## Elastic constant C13 and bulk modulus across crystals of space group P6_3mc

The table lists the elastic constant C13 and bulk modulus of 11 crystals of space group P6_3mc, calculated with PBE in VASP 6.6.1.

```
crystal   C13 (GPa)  bulk modulus (GPa)
ZnHgS2        39.24                57.6
K6ZnTe4       10.45                15.3
WSiC2        120.94               219.5
Ga2InP3       30.63                68.3
MgCd2Se3      31.03                45.0
LiRuN         36.07               100.6
Ga2InAs3      24.75                54.6
Ga2InSb3      19.80                41.0
Ga2InN3       79.77               147.6
Mg3Te2Se      25.43                36.8
ZnO           89.03               129.4
```

The table shows a tendency for bulk modulus and elastic constant C13 to increase together: where the bulk modulus is higher, the elastic constant C13 is mostly higher. Ga2InP3 and ZnHgS2 run against this tendency. The bulk modulus of Ga2InP3 is higher (68.3 GPa against 57.6 GPa), yet its elastic constant C13 is lower (30.63 GPa against 39.24 GPa). Of all entries, the elastic constant C13 is highest for WSiC2, at 120.94 GPa, and lowest for K6ZnTe4, at 10.45 GPa.